### Results for aluminium-doped crystals: maximum atomic spin moment and maximum gap near the Fermi level

For 11 aluminium-doped crystals we calculated maximum atomic spin moment and maximum gap near the Fermi level with PBEsol, using GPAW, and collected the results in the table.

| crystal | crystal structure | defect | max. spin moment of an atom (μB) | max. gap near the Fermi level (eV) |
|---|---|---|---|---|
| Ge2SiN4 | I-42d | Al-doped, cell of 28 atoms | 0.035 | 2.58 |
| Ge3N4 | Fd-3m | Al-doped, cell of 28 atoms | 0.037 | 2.07 |
| Sr2ZnN2 | I4/mmm | Al-doped, cell of 25 atoms | 0.043 | 0.22 |
| LiC | Immm | Al-doped, cell of 32 atoms | 0.052 | 0.78 |
| TiO2 | I4_1/amd | Al-doped, +2.4% biaxial strain in the (001) plane, cell of 24 atoms | 0.079 | 3.25 |
| Si2SnO6 | C2 | Al-doped, cell of 36 atoms | 0.107 | 3.33 |
| K2GeF6 | P-3m1 | Al-doped, cell of 54 atoms | 0.114 | 5.96 |
| SiO2 | C2/c | Al-doped, cell of 24 atoms | 0.126 | 5.39 |
| Cs3ZnBr5 | I4/mcm | Al-doped, cell of 36 atoms | 0.240 | 2.96 |
| Ni2SiO4 | spinel | Al-doped, cell of 28 atoms | 1.553 | 0.57 |
| CoF2 | P4_2/mnm | Al-doped, −1.6% biaxial strain in the (001) plane, cell of 24 atoms | 2.570 | 0.25 |

We see no clear relation between the maximum atomic spin moment and the maximum gap near the Fermi level here. For the maximum atomic spin moment, the two ends of the table are Al-doped Ge2SiN4 at 0.035 μB and Al-doped CoF2 at 2.570 μB.